### Ionisation energy and electron affinity for a set of sheets that contain bismuth

For 9 sheets that contain bismuth, the ionisation energy and electron affinity were calculated in VASP at the r2SCAN+rVV10 level and are listed below. The crystal structures had been relaxed with PBE+D3(BJ) before these calculations.

```
crystal,form,ionisation energy (eV),electron affinity (eV)
Bi2Se2S,"parallel, Se over S",5.8,5.07
Bi4Te3S3,2 layers,5.3,5.00
BiSbTeSe2,2 layers,5.5,4.71
BiSbSe2I2,2 layers,6.3,4.65
Bi2Te2S,3 layers,5.2,4.57
BiSbTe2Se,single layer,5.3,4.31
BiSbTe3,2 layers,4.9,4.31
BiSb3Te6,single layer,5.2,4.18
MnBi2Te4,"parallel, Te over Bi",4.8,4.09
```

Of all entries, BiSbSe2I2 has the highest ionisation energy at 6.3 eV, while MnBi2Te4 has the lowest at 4.8 eV. Crystals with a higher ionisation energy mostly have a larger electron affinity as well, though not in every case.

Compare BiSbSe2I2 with Bi4Te3S3. The ionisation energy of BiSbSe2I2 is higher (6.3 eV against 5.3 eV), yet its electron affinity (4.65 eV) is smaller than that of Bi4Te3S3 (5.00 eV). Mean ionisation energy: 5.7 eV for the 4 crystals that contain selenium, 5.1 eV for all others.